Point defects in crystals that contain oxygen compared by maximum atomic spin moment and gap between filled and empty levels

The table lists the maximum atomic spin moment and gap between filled and empty levels of 10 point defects in crystals that contain oxygen, calculated with TASK in VASP. Geometries were relaxed with HSE06 before the runs reported here.

| crystal | crystal structure | defect | max. spin moment of an atom (μB) | gap between filled and empty levels (eV) |
|---|---|---|---|---|
| CdSiSnO5 | C2/c | Cd vacancy, cell of 47 atoms | 0.8 | 0.4 |
| SiO2 | C2/c | 8.33% Br | 0.3 | 3.4 |
| HfSiO4 | I4_1/amd | Rh-doped, cell of 48 atoms | 0.7 | 0.5 |
| Bi2SiO5 | Cmc2_1 | Sb-doped, cell of 32 atoms | 0.2 | 1.0 |
| Al2O3 | R-3c | Fe-doped, cell of 40 atoms | 4.2 | 2.7 |
| Sc2Ge2O7 | C2/m | P-doped, cell of 33 atoms | 0.4 | 1.5 |
| Sc6TeO12 | R-3 | Pb-doped, cell of 38 atoms | 0.3 | 0.4 |
| LiTaO3 | R3c | Sc-doped, cell of 70 atoms | 0.5 | 0.6 |
| YTaO4 | C2/c | 25% Mo | 0.9 | 0.7 |
| Nb2O5 | C2/c | Pt-doped, cell of 28 atoms | 0.6 | 0.6 |

Of all entries, Fe-doped Al2O3 has the largest maximum atomic spin moment, at 4.2 μB, and Sb-doped Bi2SiO5 the smallest, at 0.2 μB. In this table, maximum atomic spin moment and gap between filled and empty levels show no clear relation.